Calculated effective electron mass and band gap of crystals of three elements

Listed here are the effective electron mass and band gap of 10 crystals of three elements, as obtained from LAK calculations run in VASP 6.6.1. All structures come from a preceding relaxation carried out with PBEsol. The mean atomic mass in the table is not a result of the calculations. It follows directly from the formula.

```json
[
  {"crystal": "TiSnSe4", "structure": "I-4", "mean atomic mass (u)": 80, "electron mass (mₑ)": 0.615, "band gap (eV)": 0.96},
  {"crystal": "Ca6As3P", "structure": "R-3m", "mean atomic mass (u)": 50, "electron mass (mₑ)": 0.648, "band gap (eV)": 1.37},
  {"crystal": "ZnSnO3", "structure": "C2/m", "mean atomic mass (u)": 46, "electron mass (mₑ)": 0.225, "band gap (eV)": 1.61},
  {"crystal": "CdSnO3", "structure": "R3c", "mean atomic mass (u)": 56, "electron mass (mₑ)": 0.204, "band gap (eV)": 1.75},
  {"crystal": "Zn2TeS", "structure": "P-4m2", "mean atomic mass (u)": 73, "electron mass (mₑ)": 0.211, "band gap (eV)": 1.76},
  {"crystal": "NbBiO4", "structure": "Cmmm", "mean atomic mass (u)": 61, "electron mass (mₑ)": 0.638, "band gap (eV)": 1.78},
  {"crystal": "MgZn2O3", "structure": "Imm2", "mean atomic mass (u)": 34, "electron mass (mₑ)": 0.279, "band gap (eV)": 2.20},
  {"crystal": "ZrGeO4", "structure": "Cmmm", "mean atomic mass (u)": 38, "electron mass (mₑ)": 0.421, "band gap (eV)": 2.21},
  {"crystal": "YAlO3", "structure": "cubic perovskite", "mean atomic mass (u)": 33, "electron mass (mₑ)": 0.477, "band gap (eV)": 3.53},
  {"crystal": "Si2CO6", "structure": "C2", "mean atomic mass (u)": 18, "electron mass (mₑ)": 0.500, "band gap (eV)": 7.07}
]
```

No crystal in the table exceeds the band gap of Si2CO6, which is 7.07 eV, and none falls below that of TiSnSe4, which is 0.96 eV. If one sorts the crystals by mean atomic mass, the band gap mostly moves the other way: a higher mean atomic mass tends to come with a smaller band gap. Compare Zn2TeS with Ca6As3P. The mean atomic mass of Zn2TeS is higher (73 u against 50 u), while its band gap is larger (1.76 eV against 1.37 eV), contrary to the tendency. Likewise, NbBiO4 does not follow the tendency when set beside ZnSnO3. Although NbBiO4 has a higher mean atomic mass than ZnSnO3 (61 u and 46 u), its band gap is larger, at 1.78 eV against 1.61 eV for ZnSnO3. Averaged over the 7 crystals that contain oxygen, the band gap is 2.88 eV. The remaining crystals give a mean of 1.36 eV.